Minimum direct gaps across crystals that contain phosphorus

Take 18 crystals that contain phosphorus. Their minimum direct gaps were worked out with HSE06@PBE in GPAW, and that is what the table shows. All crystal structures had been relaxed with PBEsol before these calculations were run. The mean atomic mass is just the formula worked out, not something the calculations produce.

```
crystal,structure,mean atomic mass (u),minimum direct gap (eV)
Al3In3As5P,Cm,69.25,1.5
CaAgPO4,Cmcm,34.70,4.8
Al3InP4,P-43m,39.96,2.4
SrZn2P2,P-3m1,56.07,1.8
SrIn2P2,P6_3/mmc,75.84,1.0
Li3PS4,I-42m,22.50,4.0
BaZn2AsP,P3m1,74.80,1.2
LaAlAsP,Pmm2,67.95,0.9
NaLi5P2,P3m1,14.95,2.4
AlGa5P6,R3,46.79,2.3
BPO4,P1,17.63,7.7
Ag6BiPS6,R3,77.11,2.4
Al8As5P3,Pm,42.71,2.0
AlGa3P4,Cm,45.01,2.3
Al3SbAsP,Cm,51.43,1.5
AlIn5P6,Cm,65.58,1.7
B4Sb2AsP,I-42m,49.08,1.3
Al4Sb2AsP,I-42m,57.17,1.3
```

- Looking across the table, a higher mean atomic mass tends to come with a smaller minimum direct gap.
- An exception is Ag6BiPS6: its mean atomic mass is higher than that of B4Sb2AsP (77.11 u against 49.08 u), yet its minimum direct gap is larger (2.4 eV against 1.3 eV).
- Averaged over the 7 crystals that contain arsenic, the minimum direct gap is 1.4 eV. For the remaining ones it is 3.0 eV.
- BPO4 comes out with the largest minimum direct gap in the table, 7.7 eV, while LaAlAsP has the smallest, 0.9 eV.